**Point defects in crystals that contain zinc, distance to the site's neighbours, maximum gap near the Fermi level, change in volume per atom and maximum atomic spin moment**

Here are calculated distance to the site's neighbours, maximum gap near the Fermi level, change in volume per atom and maximum atomic spin moment for 12 point defects in crystals that contain zinc. The calculations were done with PBE in the unnamed plane-wave code.

| crystal | crystal structure | defect | mean distance to neighbours (Å) | max. gap near the Fermi level (eV) | change in volume (%) | max. spin moment of an atom (μB) |
|---|---|---|---|---|---|---|
| ZnCr2O4 | I4_1/amd | P-doped, cell of 28 atoms | 2.2441 | 0.57 | 3.62 | 2.402 |
| Mg2ZnSe2S | I-4m2 | 20% As | 2.6984 | 1.35 | 1.83 | 0.309 |
| ZnSb2O4 | P4_2/mbc | Cu-doped, cell of 28 atoms | 2.1584 | 0.98 | 1.58 | 0.621 |
| ZnAl2Se4 | I-4 | 10% Ge | 2.5755 | 1.10 | 1.13 | 0.131 |
| Mg2ZnO3 | P-3m1 | N-doped, cell of 24 atoms | 2.1403 | 2.24 | 0.60 | 0.444 |
| MgZn3O4 | Cm | Mn-doped, cell of 32 atoms | 2.0397 | 0.46 | 0.57 | 3.844 |
| MgZnO2 | P3m1 | N-doped, cell of 36 atoms | 2.0266 | 1.14 | 0.44 | 0.459 |
| Mg4ZnO5 | R-3m | N-doped, cell of 40 atoms | 2.1372 | 2.51 | 0.36 | 0.445 |
| Mg3ZnO4 | P2/m | Cu-doped, cell of 32 atoms | 2.1584 | 1.36 | −0.10 | 0.586 |
| Mg2Zn3O5 | Imm2 | Cu-doped, cell of 30 atoms | 2.0067 | 0.55 | −0.21 | 0.567 |
| MgZnW2O8 | P2 | V-doped, cell of 48 atoms | 1.9434 | 2.68 | −0.64 | 0.159 |
| TiZnO3 | Pna2_1 | Al-doped, cell of 40 atoms | 1.9527 | 2.77 | −1.95 | 0.142 |

Change in volume per atom ranges from −1.95 % for Al-doped TiZnO3 up to 3.62 % for P-doped ZnCr2O4. Crystals with a larger distance to the site's neighbours mostly have a larger change in volume per atom as well, though not in every case. One exception is Cu-doped Mg3ZnO4: its distance to the site's neighbours is larger than that of Mn-doped MgZn3O4 (2.1584 Å against 2.0397 Å), yet its change in volume per atom is smaller (−0.10 % against 0.57 %).